Calculated outward shift of the neighbours and maximum shift of a host atom across point defects in crystals that contain aluminium

The table lists the outward shift of the neighbours and maximum shift of a host atom of 10 point defects in crystals that contain aluminium, which we calculate with r2SCAN in VASP.

```
crystal      crystal structure                                                             defect  mean outward shift of neighbours (Å)  max. shift of a host atom (Å)
AlGa4As5                   R3m                                Ga-on-Al antisite, cell of 40 atoms                                  0.00                          0.004
V2AlC                 P6_3/mmc                                 V-on-Al antisite, cell of 32 atoms                                  0.00                          0.026
AlAs                 rock salt                                As-on-Al antisite, cell of 54 atoms                                  0.03                          0.033
Al2Ru                   I4/mmm                                Al-on-Ru antisite, cell of 27 atoms                                  0.02                          0.049
AlGa3In2As6                 Cm                  As-on-In antisite (site 2 of 2), cell of 24 atoms                                  0.01                          0.110
Ti3Al8Mo                  Amm2  Ti-on-Al antisite (next to 8 Al, 2 Mo and 2 Ti), cell of 36 atoms                                  0.00                          0.137
AlInP2                   P-4m2                         P vacancy (next to 4 Al), cell of 31 atoms                                 −0.12                          0.148
Al4InAs2P3                 R3m         Al-on-P antisite (next to 3 Al and 1 In), cell of 40 atoms                                  0.14                          0.168
Al2GaN3                     Cm                          N vacancy (site 1 of 6), cell of 35 atoms                                 −0.07                          0.170
Al2GaSb3                  P3m1                  Sb-on-Al antisite (site 4 of 4), cell of 36 atoms                                  0.26                          0.314
```

The Sb-on-Al antisite in Al2GaSb3 shows the largest maximum shift of a host atom in the table (0.314 Å), while the Ga-on-Al antisite in AlGa4As5 shows the smallest (0.004 Å). We find no clear link between the maximum shift of a host atom and the outward shift of the neighbours in this set. A maximum shift of a host atom of 0.168 Å for the Al-on-P antisite in Al4InAs2P3 and 0.170 Å for the N vacancy in Al2GaN3 puts the two close together, but the outward shift of the neighbours sets them apart: 0.14 Å against −0.07 Å.